## Density of states near the Fermi level and substitution energy across nickel-doped crystals

Each row is one of 14 nickel-doped crystals, with its calculated density of states near the Fermi level and substitution energy. The method was PBE, and the program was VASP.

| crystal | crystal structure | defect | DOS within 0.4 eV of the Fermi level (states/eV per atom) | substitution energy (eV) |
|---|---|---|---|---|
| Al4Cu | I4/mmm | Ni-doped, cell of 25 atoms | 0.33 | -0.947 |
| BaSrSi4 | P-3m1 | Ni-doped, cell of 24 atoms | 0.38 | -0.941 |
| CuS2 | Pa-3 | Ni-doped, cell of 24 atoms | 0.48 | -0.591 |
| LaFeSi | P4/nmm | Ni-doped, cell of 24 atoms | 0.80 | -0.477 |
| CaBe2Ge2 | P4/nmm | Ni-doped, cell of 30 atoms | 0.23 | -0.468 |
| YGa5Co | P4/mmm | Ni-doped, cell of 28 atoms | 0.37 | -0.009 |
| Al5CuW2 | Cmmm | Ni-doped, +1.6% biaxial strain in the (110) plane, cell of 32 atoms | 0.29 | 0.007 |
| PtSi | Pnma | Ni-doped, cell of 32 atoms | 0.26 | 0.331 |
| CuAu2 | P-3m1 | Ni-doped, cell of 27 atoms | 0.37 | 0.352 |
| CoPtSi4 | R-3m | Ni-doped, cell of 24 atoms | 0.20 | 0.449 |
| Fe6PdPt | P4/mmm | Ni-doped, cell of 32 atoms | 1.09 | 0.577 |
| Al4RhIr | I4/mmm | Ni-doped, cell of 24 atoms | 0.38 | 0.984 |
| Ti3Ir | Pm-3n | Ni-doped, cell of 32 atoms | 1.33 | 1.601 |
| VMoN2 | P6_3/mmc | Ni-doped, cell of 32 atoms | 0.47 | 4.327 |

The density of states near the Fermi level of Ni-doped Ti3Ir is the highest here, at 1.33 states/eV per atom. That of Ni-doped CoPtSi4 is the lowest, at 0.20 states/eV per atom. The density of states near the Fermi level does not follow the substitution energy in any clear way.